This table collects PBEsol results for the band gap, elastic constant C33 and Debye temperature of 9 crystals of space group R3m that contain nitrogen. I performed the calculations with VASP.

```
crystal   band gap (eV)  C33 (GPa)  elastic Debye temperature (K)
In2PN              0.00     171.25                         288.27
HgNO3              0.00      27.08                         132.07
Al4As2PN           0.00     187.99                         382.88
GeSn2N4            0.29     387.02                         562.97
CuTeCN             1.39     157.59                         223.21
AlB4As4N           0.64     339.59                         679.19
TiNb3CN3           0.00     492.93                         723.84
AlGaB2N4           2.58     672.34                         916.10
Al4PN3             0.00     342.91                         671.10
```

Crystals with a higher Debye temperature tend to have a higher elastic constant C33 as well. Compare AlB4As4N and GeSn2N4. The Debye temperature of AlB4As4N is higher (679.19 K against 562.97 K), but its elastic constant C33 is lower (339.59 GPa against 387.02 GPa), contrary to the tendency. Of all entries, AlGaB2N4 has the highest elastic constant C33 (672.34 GPa) and HgNO3 the lowest (27.08 GPa).